**Calculated density of states near the Fermi level and distance to the site's neighbours for gallium-doped crystals that contain tin**

The 18 gallium-doped crystals that contain tin in the table below are compared by their density of states near the Fermi level and distance to the site's neighbours. Every entry is a calculated value, obtained with PBEsol as implemented in the unnamed code.

| crystal | crystal structure | defect | DOS within 0.4 eV of the Fermi level (states/eV per atom) | mean distance to neighbours (Å) |
|---|---|---|---|---|
| Nb3Sn | Pm-3n | Ga-doped, cell of 32 atoms | 1.17 | 2.861 |
| Co2AuSn | Pmmm | Ga-doped, +1% biaxial strain in the (100) plane, cell of 32 atoms | 1.01 | 2.747 |
| Mo3Sn | Pm-3n | Ga-doped, cell of 32 atoms | 0.56 | 2.765 |
| TaSn2 | I4/mcm | Ga-doped, cell of 24 atoms | 0.53 | 3.336 |
| MnCo2Sn | Heusler | Ga-doped, cell of 32 atoms | 0.48 | 2.474 |
| RhSn2 | I4/mcm | Ga-doped, cell of 24 atoms | 0.39 | 3.173 |
| CuAu5Sn6 | C2/m | Ga-doped, cell of 36 atoms | 0.38 | 2.809 |
| Sr2RuSnO6 | I4/m | Ga-doped, cell of 40 atoms | 0.33 | 1.993 |
| ZnSnTeSe | R3m | Ga-doped, cell of 28 atoms | 0.26 | 2.919 |
| CdSnSb2 | R3m | Ga-doped, cell of 28 atoms | 0.24 | 2.712 |
| Si2GeSnC2 | I-4m2 | Ga-doped, cell of 30 atoms | 0.22 | 2.330 |
| Si3Sn | P2_1/m | Ga-doped, cell of 32 atoms | 0.15 | 2.501 |
| Ge3Sn | P3m1 | Ga-doped, cell of 36 atoms | 0.12 | 2.483 |
| Si3Ge3Sn2 | Cm | Ga-doped, cell of 32 atoms | 0.12 | 2.466 |
| SiGe4Sn5 | R3m | Ga-doped, cell of 30 atoms | 0.11 | 2.600 |
| GeSn6C5 | P3m1 | Ga-doped, cell of 36 atoms | 0.10 | 1.949 |
| Ge7Sn | R3m | Ga-doped, cell of 32 atoms | 0.10 | 2.446 |
| Si7Sn | P3m1 | Ga-doped, cell of 32 atoms | 0.09 | 2.390 |

The spread in density of states near the Fermi level is bounded by Ga-doped Si7Sn, at 0.09 states/eV per atom, and Ga-doped Nb3Sn, at 1.17 states/eV per atom. Broadly speaking, distance to the site's neighbours and density of states near the Fermi level increase together in this table. The trend fails for Ga-doped SiGe4Sn5 against Ga-doped Sr2RuSnO6: Ga-doped SiGe4Sn5 leads in distance to the site's neighbours (2.600 Å against 1.993 Å), but its density of states near the Fermi level is lower (0.11 states/eV per atom against 0.33 states/eV per atom). Separating out the 6 crystals that contain germanium gives an average density of states near the Fermi level of 0.13 states/eV per atom for this group and 0.47 states/eV per atom for all others. Although their distances to the site's neighbours are almost equal (2.747 Å for Ga-doped Co2AuSn, 2.712 Å for Ga-doped CdSnSb2), the two differ markedly in density of states near the Fermi level, at 1.01 states/eV per atom and 0.24 states/eV per atom.